Table of band gap and effective hole mass for crystals that contain fluorine

Using FLEUR with PBEsol, we calculated the band gap and effective hole mass of 6 crystals that contain fluorine. Here are the numbers. The crystal structures used here had been relaxed beforehand with PBE. The mean atomic mass is not a calculated result. It follows directly from the formula.

```
crystal	mean atomic mass (u)	band gap (eV)	hole mass (mₑ)
Zn3CdF8 (Pm-3m)	38.4	2.9	2.33
Sr3CdF8 (Pm-3m)	43.9	4.6	3.62
Cd2SnF6 (Cmmm)	50.8	2.0	3.06
BaSrCl2F2 (Imma)	55.6	5.5	1.43
Ba3CdF8 (Pm-3m)	56.4	4.4	3.34
PbClF (P6_3/mmc)	87.2	3.4	1.03
```

The band gap is largest for BaSrCl2F2 (5.5 eV) and smallest for Cd2SnF6 (2.0 eV). The mean atomic mass does not follow the band gap in any obvious way here.